The table below lists the mean nearest-neighbour distance, band gap and formation energy I have calculated so far for 16 crystals that contain sodium, using PBEsol in CP2K. The mean atomic mass column is taken from the formulas and not from any of the runs.

```
crystal    structure  mean nearest-neighbour distance (Å)  mean atomic mass (u)  band gap (eV)  formation energy (eV/atom)
NaSb          P4/mmm                                3.288                  72.4          0.000                       -0.31
Na5Sr2Bi3     I4/mmm                                3.358                  91.7          0.000                       -0.48
NaHg            Cmcm                                3.073                 111.8          0.000                       -0.30
NaLaPb2O6     P4/mmm                                2.293                  67.2          0.000                       -1.45
NaLiTa2S6       Cmmm                                2.490                  58.4          0.000                       -1.00
NaInTe2       I4/mcm                                3.007                  98.3          0.432                       -0.54
Na2NbBiO6        R-3                                2.069                  44.4          0.917                       -1.80
Na2PdH4       I4/mmm                                1.879                  22.3          1.942                       -0.26
RbNa2BiI6      Fm-3m                                3.393                 110.2          2.138                       -0.93
NaLaZr2O6     P4/mmm                                2.209                  44.0          3.016                       -3.22
Na2CO3      P6_3/mmc                                1.696                  17.7          3.136                       -1.72
NaLaZr2O6      I-42m                                2.177                  44.0          3.651                       -3.22
NaNbO3           R-3                                1.994                  32.8          4.085                       -2.55
NaPN2          I-42d                                1.841                  20.5          4.613                       -0.75
RbNaF2          R-3m                                2.510                  36.6          5.596                       -2.64
NaHF2           R-3m                                1.439                  15.5          6.827                       -2.28
```

On the whole, a lower mean atomic mass is mostly found in the crystals whose band gap is larger. The trend does not hold for RbNa2BiI6 and NaLiTa2S6. Although the band gap of RbNa2BiI6 is larger (2.138 eV compared with 0.000 eV), its mean atomic mass of 110.2 u is higher than the 58.4 u of NaLiTa2S6.